## Band gaps of crystals that contain sodium

This entry covers 16 crystals that contain sodium. Their band gaps were calculated with r2SCAN, using GPAW 26.7.0. Structures were relaxed beforehand with LDA. The column of mean atomic mass comes from the formula, not from the calculations.

\begin{tabular}{lrr}
\hline
crystal & mean atomic mass (u) & band gap (eV) \\
\hline
NaLiNb2O6 (R3) & 31.17 & 3.61 \\
NaYF4 (R-3m) & 31.31 & 7.89 \\
K3NaS2 (Fd-3m) & 34.07 & 2.31 \\
Na2TaNbO6 (P4/mmm) & 41.58 & 2.45 \\
NaTi2BiO6 (P4mm) & 42.37 & 2.75 \\
NaAg2PS4 (I-42m) & 49.74 & 2.11 \\
NaAg2PS4 (P-42c) & 49.74 & 1.82 \\
NaTlF4 (R-3m) & 50.56 & 3.44 \\
BaNaZrTaO6 (F-43m) & 52.85 & 3.28 \\
Na2Te (antifluorite) & 57.86 & 2.87 \\
NaAg2SbS4 (I-42m) & 61.09 & 0.97 \\
NaAg3S2 (Fd-3m) & 68.45 & 1.62 \\
NaAg2BiS4 (I-42m) & 71.99 & 0.00 \\
Na2Hg2CS (P-6m2) & 81.87 & 0.00 \\
Na2Hg2SeC (P-6m2) & 89.69 & 0.00 \\
Na2Hg2TeC (P-6m2) & 97.80 & 0.00 \\
\hline
\end{tabular}

The band gap tends to fall as the mean atomic mass rises. Some crystals do not follow this. NaTlF4 has a higher mean atomic mass than K3NaS2, at 50.56 u against 34.07 u. Yet its band gap is larger, at 3.44 eV against 2.31 eV. Likewise, Na2Te has a higher mean atomic mass than NaAg2PS4 (I-42m), at 57.86 u compared with 49.74 u. Its band gap of 2.87 eV is nevertheless larger than the 2.11 eV of NaAg2PS4 (I-42m). The 3 crystals that contain carbon have a mean band gap of 0.00 eV. The others have a mean of 2.70 eV.